# Lattice parameter a and effective electron mass of crystals with the antifluorite structure

For 10 crystals with the antifluorite structure, the lattice parameter a and effective electron mass were calculated with r2SCAN. The calculations were done in VASP. The table shows the results.

| crystal | a (Å) | electron mass (mₑ) |
|---|---|---|
| Li2Te | 6.499 | 0.353 |
| Mg2Si | 6.328 | 0.248 |
| Mg2Ge | 6.355 | 0.242 |
| Rb2Se | 8.052 | 0.332 |
| Na2O | 5.491 | 0.368 |
| K2Se | 7.685 | 0.339 |
| Na2Se | 6.779 | 0.263 |
| Na2S | 6.489 | 0.315 |
| Rb2Te | 8.558 | 0.317 |
| Na2Te | 7.266 | 0.241 |

The largest effective electron mass in the table belongs to Na2O (0.368 mₑ). The smallest effective electron mass belongs to Na2Te (0.241 mₑ). I could not find a clear trend between the lattice parameter a and the effective electron mass in this table.